## Calculated mean nearest-neighbour distance and surface energy for films with (001) faces

For 12 films with (001) faces, we calculated the mean nearest-neighbour distance and surface energy with MACE-MPA-0, using MACE. The results are given below.

| crystal | crystal structure | film | mean nearest-neighbour distance (Å) | surface energy (J/m²) |
|---|---|---|---|---|
| Li2MnCoAs2(001) | P-4m2 | 12.5 Å | 2.52 | 0.3 |
| MgS(001) | rock salt | 10.4 Å | 2.56 | 0.4 |
| InN(001) | rock salt | 11.8 Å | 2.34 | 0.7 |
| HfNbO4(001) | P2_1/c | 8.0 Å | 1.97 | 1.0 |
| ScTaO4(001) | P2/c | 7.7 Å | 1.94 | 1.3 |
| GeO2(001) | P4_12_12 | 11.0 Å | 1.74 | 1.3 |
| TiSi2(001) | Cmcm | 10.7 Å | 2.47 | 1.9 |
| RuSi(001) | P2_13 | 16.6 Å | 2.42 | 2.0 |
| Ti2C(001) | Fd-3m | 6.4 Å | 2.08 | 2.2 |
| Rh(001) | fcc | 7.7 Å | 2.68 | 2.3 |
| CoB(001) | Pnma | 5.9 Å | 1.92 | 2.5 |
| Co(001) | fcc | 15.8 Å | 2.45 | 2.6 |

The surface energy is highest for Co(001) (2.6 J/m²) and lowest for Li2MnCoAs2(001) (0.3 J/m²). The mean nearest-neighbour distance and the surface energy show no clear relation in this set. ScTaO4(001) and CoB(001) are close in mean nearest-neighbour distance (1.94 Å versus 1.92 Å) but differ clearly in surface energy (1.3 J/m² versus 2.5 J/m²).